Computed density of states near the Fermi level and Fermi velocity for crystals of the CsCl type that contain copper

We calculated the density of states near the Fermi level and Fermi velocity of 7 crystals of the CsCl type that contain copper with PBEsol, running the calculations in FLEUR. The table gathers the results. The structures used here were relaxed beforehand with r2SCAN, another method. Unlike the other values, the mean atomic mass is simply worked out from the formula of each crystal.

```
crystal	DOS within 0.2 eV of the Fermi level (states/eV per atom)	mean atomic mass (u)	mean Fermi velocity (×10⁵ m/s)
CdCu	0.261	88.0	13.923
ZnCu	0.247	64.5	12.848
CuSi	0.395	45.8	11.871
MgCu	0.292	43.9	11.493
AlCu	0.318	45.3	8.932
YCu	0.593	76.2	5.756
ZrCu	1.404	77.4	2.922
```

There is a tendency here, though not a strict law. A higher Fermi velocity generally goes with a lower density of states near the Fermi level. CdCu and ZnCu run against this tendency. CdCu has the higher Fermi velocity of the two (13.923 ×10⁵ m/s and 12.848 ×10⁵ m/s), while its density of states near the Fermi level is higher (0.261 states/eV per atom and 0.247 states/eV per atom).